### Calculated effective hole mass and minimum direct gap of crystals that contain germanium

For 17 crystals that contain germanium we tabulate the effective hole mass and minimum direct gap. These are computed results, obtained with AM05 using VASP 6.6.1.

| crystal | hole mass (mₑ) | minimum direct gap (eV) |
|---|---|---|
| Ge3SnTe4 (Cm) | 0.08 | 0.35 |
| Si5Ge6Sn (C2) | 0.12 | 0.53 |
| Si3Ge (P3m1) | 0.20 | 0.63 |
| Si10GeSn (Cm) | 0.20 | 0.77 |
| ZrGeSn2O8 (Pmm2) | 1.69 | 0.86 |
| Hf4PdPt3Ge4 (P-43m) | 0.37 | 0.93 |
| HfPdGe (half-Heusler) | 0.45 | 1.50 |
| CaGeN2 (R-3m) | 0.83 | 1.69 |
| TiSiGe2O8 (Cmmm) | 1.55 | 1.72 |
| HfSiGe2O8 (Cmmm) | 1.72 | 2.20 |
| Si2GeSnO8 (Pmmm) | 1.36 | 2.27 |
| TiGeO3 (P4mm) | 0.65 | 2.57 |
| HfGeO4 (I-4m2) | 3.71 | 3.32 |
| Na2GeO3 (Cmc2_1) | 3.47 | 3.46 |
| ZrHfGe2O6 (R3m) | 1.53 | 3.65 |
| GeC3O8 (C2) | 2.15 | 3.88 |
| Si3GeO8 (C2) | 2.46 | 4.69 |

There is a tendency, rather than a strict rule, for a larger effective hole mass to accompany a larger minimum direct gap. The trend does not hold for ZrGeSn2O8 and TiGeO3. Although the effective hole mass of ZrGeSn2O8 is larger (1.69 mₑ against 0.65 mₑ), its minimum direct gap of 0.86 eV is smaller than the 2.57 eV of TiGeO3.

The largest minimum direct gap in the table belongs to Si3GeO8, at 4.69 eV, and the smallest to Ge3SnTe4, at 0.35 eV. Although TiSiGe2O8 and ZrHfGe2O6 are almost matched in effective hole mass (1.55 mₑ versus 1.53 mₑ), they are well apart in minimum direct gap (1.72 eV versus 3.65 eV).